## Calculated volume per atom and formation energy of crystals that contain erbium

This entry records calculated volume per atom and formation energy for 11 crystals that contain erbium. All values were obtained with PBE as implemented in VASP 6.6.1. PBE usually gives volumes slightly larger than measured, and so densities slightly too low.

```
crystal,structure,volume per atom (Å³),formation energy (eV/atom)
Er4Co2P5,P-3m1,18.8,-1.30
Er3FeSi3,C2/m,19.1,-0.75
Ca3Er2Ni17Ge8,Amm2,14.9,-0.46
ErMn2SiB,Cmcm,14.0,-0.41
ErCo6Ge6,P6/mmm,13.5,-0.34
ErFe2Co6As5,Pmmn,13.8,-0.33
ErNi2Pb,Pnma,18.9,-0.21
Li4Er4Co7Ni3,R-3m,14.3,-0.12
ErMn2C2,C2/c,11.5,-0.07
Er2Fe17C,C2/m,12.9,-0.05
ErV4Cr4Fe4,I4/mmm,13.1,0.00
```

Of the crystals in the table, Er3FeSi3 has the largest volume per atom (19.1 Å³) and ErMn2C2 the smallest (11.5 Å³). Crystals with a larger volume per atom tend to have a lower formation energy. ErNi2Pb and ErMn2SiB run against this tendency. ErNi2Pb has the larger volume per atom of the two (18.9 Å³ against 14.0 Å³), yet its formation energy is higher (-0.21 eV/atom against -0.41 eV/atom). The comparison of Li4Er4Co7Ni3 with ErCo6Ge6 gives one more exception. Li4Er4Co7Ni3 has the larger volume per atom (14.3 Å³, against 13.5 Å³ for ErCo6Ge6), while its formation energy of -0.12 eV/atom is nonetheless higher than the -0.34 eV/atom found for ErCo6Ge6.